Mean nearest-neighbour distance and formation energy for crystals of space group P6/mmm

Calculated values of mean nearest-neighbour distance and formation energy are reported here for 8 crystals of space group P6/mmm. They were obtained with the unnamed code at the PBEsol level.

| crystal | mean nearest-neighbour distance (Å) | formation energy (eV/atom) |
|---|---|---|
| MnCoGe2 | 2.420 | −0.2251 |
| CeYNi6B4 | 2.226 | −0.4362 |
| TiCo6Ge6 | 2.415 | −0.3733 |
| ThIr5 | 2.706 | −0.3727 |
| RhPb | 2.769 | −0.0815 |
| SrB2 | 2.221 | 0.1304 |
| MgCo6Si6 | 2.338 | −0.5602 |
| CaPt5 | 2.730 | −0.5007 |

We find no consistent trend linking the formation energy to the mean nearest-neighbour distance among the entries listed.